**Work function, surface energy, mean nearest-neighbour distance and density of states near the Fermi level in a set of films with (110) faces**

Calculations with r2SCAN+D3(BJ)-ATM, performed in the unnamed code, provide the work function, surface energy, mean nearest-neighbour distance and density of states near the Fermi level of the 8 films with (110) faces tabulated below.

| crystal | crystal structure | film | work function (eV) | surface energy (J/m²) | mean nearest-neighbour distance (Å) | DOS within 0.2 eV of the Fermi level (states/eV per atom) |
|---|---|---|---|---|---|---|
| VO2(110) | P4_2/mnm | 6.4 Å | 5.5 | 0.464 | 1.80 | 0.157 |
| IrO2(110) | Pa-3 | 8.6 Å | 5.3 | 2.488 | 1.94 | 0.645 |
| ZrTiC2(110) | P4/mmm | 20.5 Å | 4.1 | 1.784 | 2.22 | 0.124 |
| TiWSi2Ge2(110) | F222 | 4.1 Å | 4.2 | 1.989 | 2.46 | 0.461 |
| Sc5As4Se(110) | I4/m | 18.1 Å | 3.8 | 1.403 | 2.64 | 0.235 |
| Mo(110) | bcc | 6.6 Å | 4.7 | 3.386 | 2.66 | 0.919 |
| PdPt2(110) | I4/mmm | 9.8 Å | 5.5 | 2.208 | 2.73 | 1.637 |
| TiAl2Ag(110) | P4/mmm | 6.1 Å | 4.3 | 1.709 | 2.76 | 0.854 |

The density of states near the Fermi level and the mean nearest-neighbour distance show a broad tendency to go together. Crystals with a higher density of states near the Fermi level mostly also have a larger mean nearest-neighbour distance. A counterexample is provided by IrO2(110) and Sc5As4Se(110). The former has the higher density of states near the Fermi level, 0.645 states/eV per atom as opposed to 0.235 states/eV per atom, but the smaller mean nearest-neighbour distance, 1.94 Å as opposed to 2.64 Å.